For 8 elemental crystals, the table reports the volume per atom and density as calculated with PBE+D3(BJ) in VASP.

```
crystal  structure  volume per atom (Å³)  density (g/cm³)
K             Cmcm                 68.99             0.94
Y              hcp                 31.40             4.70
Hg          I4/mmm                 25.76            12.93
Ge        P6_3/mmc                 21.27             5.67
Ta             bcc                 17.73            16.95
Nb             bcc                 17.40             8.87
Pt          I4/mmm                 15.29            21.19
Pd             hcp                 14.76            11.97
```

The volume per atom and the density mostly run in opposite directions: a larger volume per atom usually comes with a lower density. Compared with Nb, Hg has a larger volume per atom (25.76 Å³ against 17.40 Å³) and still a density that is higher (12.93 g/cm³ against 8.87 g/cm³). The higher density of Hg compared with Nb comes from the mean atomic mass, 200.6 u against 92.9 u. This outweighs the larger volume per atom of Hg. K shows the largest volume per atom in the table, at 68.99 Å³, while Pd shows the smallest volume per atom, at 14.76 Å³.